Below are calculated ionisation energy and band gap for 7 films that contain sodium. The calculations used PBEsol and ran in SIESTA. The crystal structures were relaxed beforehand with a different method, r2SCAN.

| crystal | crystal structure | film | ionisation energy (eV) | band gap (eV) |
|---|---|---|---|---|
| NaS(11-20) | P6_3/mmc | 4.5 Å | 3.5 | 1.818 |
| K2NaAlF6(110) | Fm-3m | 5.7 Å | 7.2 | 5.731 |
| NaSb(001) | P2_1/c | 11.0 Å | 3.2 | 0.846 |
| Na2HfZnO4(010) | C2/m | 6.3 Å | 4.9 | 2.439 |
| NaNiO2(100) | C2/m | 5.0 Å | 6.3 | 0.208 |
| NaBiO3(11-20) | R-3 | 11.2 Å | 6.6 | 0.816 |
| NaSnP(11-20) | P6_3mc | 3.9 Å | 3.6 | 0.836 |

At the top for ionisation energy stands K2NaAlF6(110), with 7.2 eV. At the bottom stands NaSb(001), with 3.2 eV. Knowing the band gap of a crystal in this table tells you little about its ionisation energy.